## Density and mean nearest-neighbour distance for crystals of space group P-3m1

The table below gives calculated density and mean nearest-neighbour distance for 15 crystals of space group P-3m1, obtained with AM05 as implemented in SIESTA 5.4.2. Unlike the other columns, the mean atomic mass comes straight from the composition and involves no calculation of the crystal.

| crystal | density (g/cm³) | mean nearest-neighbour distance (Å) | mean atomic mass (u) |
|---|---|---|---|
| Cr2MoO9 | 3.90 | 1.80 | 28.7 |
| SiSn | 4.47 | 2.54 | 73.4 |
| SrZn2P2 | 4.65 | 2.56 | 56.1 |
| SrZn2N2 | 6.18 | 2.22 | 49.3 |
| Re2MoO9 | 6.32 | 1.87 | 51.0 |
| CoNiTe4 | 7.81 | 2.56 | 104.7 |
| BaSr2Hf3O9 | 7.84 | 2.22 | 66.1 |
| NiCuSb2 | 8.41 | 2.57 | 91.4 |
| NbMoN2 | 8.83 | 2.18 | 54.2 |
| InAg | 8.91 | 2.92 | 111.3 |
| CuAu3Sn4 | 10.81 | 2.72 | 141.2 |
| InAg2Au | 11.91 | 2.89 | 131.9 |
| Cu2Pt | 14.00 | 2.54 | 107.4 |
| Ni2Pt | 14.19 | 2.48 | 104.2 |
| Pd2Pt | 15.57 | 2.73 | 136.0 |

The largest mean nearest-neighbour distance in the table belongs to InAg (2.92 Å), and the smallest to Cr2MoO9 (1.80 Å). Sorting the table by mean nearest-neighbour distance shows that the mean atomic mass is mostly higher where the mean nearest-neighbour distance is larger, though not in every case. One counter-example is SrZn2P2, whose mean nearest-neighbour distance of 2.56 Å is larger than the 2.48 Å of Ni2Pt. Even so, its mean atomic mass is lower, at 56.1 u compared with 104.2 u.